Data on point defects in crystals that contain indium: defect formation energy and density of states near the Fermi level

Calculations with r2SCAN in VASP 6.6.1 gave the defect formation energy and density of states near the Fermi level listed here for 10 point defects in crystals that contain indium.

| crystal | crystal structure | defect | defect formation energy (eV) | DOS within 0.4 eV of the Fermi level (states/eV per atom) |
|---|---|---|---|---|
| Nb15In | Pm-3m | Nb vacancy (site 4 of 4), cell of 31 atoms | 2.8 | 1.06 |
| Zr3InN2 | P6_3/mmc | Zr-on-In antisite, cell of 36 atoms | 0.6 | 0.44 |
| In | R-3m | In vacancy, cell of 26 atoms | 0.0 | 0.43 |
| In4CuAg | I422 | Ag-on-Cu antisite, cell of 24 atoms | -0.1 | 0.35 |
| RbIn2Au4 | I4/mcm | In vacancy, cell of 27 atoms | 1.5 | 0.30 |
| Y3Sc2InP6 | P3m1 | P-on-Y antisite (site 3 of 3), cell of 48 atoms | 5.3 | 0.17 |
| Ga4In2Sb5As | Pm | Ga vacancy (site 3 of 4), cell of 23 atoms | 2.0 | 0.15 |
| GaIn2Sb3 | P3m1 | Sb vacancy (next to 1 Ga and 3 In), cell of 23 atoms | 2.4 | 0.12 |
| TaNbIn2N4 | P-6m2 | C interstitial, cell of 33 atoms | 4.0 | 0.08 |
| GaInSb2 | R3m | Ga-on-In antisite (site 2 of 2), cell of 32 atoms | 0.0 | 0.05 |

At 5.3 eV, the defect formation energy of the P-on-Y antisite in Y3Sc2InP6 is the highest in the table. The lowest is that of the Ag-on-Cu antisite in In4CuAg, at -0.1 eV. Here the density of states near the Fermi level shows no consistent relation to the defect formation energy. Defect energies are for neutral defects, with atoms exchanged with the pure elements.